### Calculated electronic permittivity, static permittivity, minimum direct gap and lattice parameter a of crystals of the CsCl type

The table below gives the electronic permittivity, static permittivity, minimum direct gap and lattice parameter a of 7 crystals of the CsCl type. All values come from PBE calculations carried out in VASP 6.6.1.

```
crystal  electronic relative permittivity  static relative permittivity  minimum direct gap (eV)  a (Å)
KI                                    3.2                         11.14                    3.580  4.345
CsCl                                  2.7                         10.02                    4.997  4.206
RbI                                   3.1                          9.57                    3.564  4.489
CsH                                   3.6                         17.95                    2.737  3.858
KBr                                   2.8                         10.03                    4.130  4.041
CsBr                                  2.9                          9.48                    4.261  4.392
NaCl                                  2.7                         20.93                    4.460  3.499
```

For the lattice parameter a, RbI marks the upper end of the table at 4.489 Å, and NaCl marks the lower end at 3.499 Å. The static permittivity and the lattice parameter a largely run against each other: where the static permittivity is higher, the lattice parameter a is usually smaller. KI and CsCl depart from the trend. With a static permittivity of 11.14, KI exceeds CsCl (10.02), yet the lattice parameter a of KI, 4.345 Å, is larger than that of CsCl, 4.206 Å.